The table below lists maximum shift of a host atom and outward shift of the neighbours for 17 silicon vacancies, all calculated at the PET-OMAD-S level with UPET 0.3.1.

```
crystal     crystal structure                                                                                       defect  max. shift of a host atom (Å)  mean outward shift of neighbours (Å)
HfTiSi4                  F222                                                  Si vacancy (10-fold site), cell of 35 atoms                          0.068                                  0.00
Ti3TaSi4                 Pmmm                                                   Si vacancy (site 1 of 2), cell of 31 atoms                          0.072                                 -0.02
Zr2WSi2                P4/mbm                                                                 Si vacancy, cell of 29 atoms                          0.102                                 -0.03
HfSi                     Pnma                                                                 Si vacancy, cell of 31 atoms                          0.103                                 -0.03
TiWSi4                   F222                                    Si vacancy (next to 9 Si, 3 Ti and 2 W), cell of 35 atoms                          0.129                                 -0.04
WSi2                   I4/mmm                                                                 Si vacancy, cell of 26 atoms                          0.137                                  0.00
W3Si5Ge                  Fmm2                                    Si vacancy (next to 1 Ge, 4 Si and 5 W), cell of 26 atoms                          0.146                                  0.00
TiTaSi4                  Amm2                                                   Si vacancy (site 4 of 4), cell of 29 atoms                          0.147                                 -0.04
PdPtSi2                P2_1/m                                                   Si vacancy (site 2 of 2), cell of 31 atoms                          0.148                                  0.00
Pt2Si                    P31m                                                   Si vacancy (site 2 of 2), cell of 26 atoms                          0.215                                 -0.05
SiGe5                    Imm2                          Si vacancy, +1% biaxial strain in the (001) plane, cell of 29 atoms                          0.458                                 -0.38
Si4Ge2SnC3                R3m                                                   Si vacancy (site 3 of 4), cell of 29 atoms                          0.527                                  0.43
Si2GeN4                  Imma                                                   Si vacancy (6-fold site), cell of 27 atoms                          0.613                                  0.37
Si7Ge3                    R3m                                                   Si vacancy (site 7 of 7), cell of 29 atoms                          0.698                                 -0.41
SiGe                     Imm2  Si vacancy (next to 2 Ge and 2 Si), −1% biaxial strain in the (001) plane, cell of 31 atoms                          0.839                                  0.18
Si2Pb                    P3m1                                                   Si vacancy (site 1 of 8), cell of 35 atoms                          1.085                                 -0.36
Si4GeC3                    Cm                                                   Si vacancy (site 1 of 4), cell of 31 atoms                          1.747                                 -0.01
```

Here, maximum shift of a host atom seems unrelated to outward shift of the neighbours.